Here 9 sheets that contain molybdenum appear with their minimum direct gap and ionisation energy, each computed with PBE using GPAW. The structures come from a prior relaxation with PBE+D3(BJ).

```
crystal                    form  minimum direct gap (eV)  ionisation energy (eV)
Ta2Mo2O11          single layer                      2.7                     8.6
WMoO4                  2 layers                      1.5                     6.4
MoS2               single layer                      1.8                     5.9
W2MoS6             single layer                      1.8                     5.8
WMoSe2S2           single layer                      1.5                     5.4
WMoS4                  2 layers                      1.6                     5.4
MoSe2      parallel, Se over Se                      1.5                     5.3
WMoSe4                 2 layers                      1.3                     5.0
WMoTe4                 3 layers                      0.9                     4.6
```

- In most pairs of crystals, the one with the larger minimum direct gap also has the higher ionisation energy.
- W2MoS6 and WMoO4 go against this tendency: W2MoS6 has the larger minimum direct gap (1.8 eV against 1.5 eV), yet its ionisation energy is lower (5.8 eV against 6.4 eV).
- Of all entries, Ta2Mo2O11 reaches the highest ionisation energy (8.6 eV), while WMoTe4 stays at the lowest (4.6 eV).